Table of volume per atom, band gap and density for crystals of three elements

Below are the volume per atom, band gap and density of 7 crystals of three elements. None of these numbers are measured. They come from r2SCAN+D3(BJ) calculations done in VASP.

| crystal | volume per atom (Å³) | band gap (eV) | density (g/cm³) |
|---|---|---|---|
| Hf2Te2C (I4/mmm) | 25.76 | 0.000 | 8.0 |
| MoTeSe (C2/m) | 23.13 | 0.909 | 7.2 |
| La2AsN (P4/mmm) | 24.36 | 0.000 | 6.3 |
| MgGeSb2 (R-3m) | 24.38 | 0.000 | 5.8 |
| TiReS4 (P-3m1) | 18.52 | 0.000 | 5.4 |
| BiSbS4 (P-1) | 23.90 | 1.100 | 5.3 |
| Si2GeO6 (C222) | 14.42 | 5.398 | 2.9 |

The largest volume per atom in the table belongs to Hf2Te2C (25.76 Å³), and the smallest to Si2GeO6 (14.42 Å³). On the whole, the density rises along with the volume per atom: where the volume per atom is larger, the density is usually higher too. MgGeSb2 goes against this. Its volume per atom is larger than that of MoTeSe (24.38 Å³ against 23.13 Å³), yet its density is lower (5.8 g/cm³ against 7.2 g/cm³). Keep in mind that density is just the mean atomic mass divided by the volume per atom. If the mass is in u and the volume in Å³, a factor of 1.6605 gives g/cm³.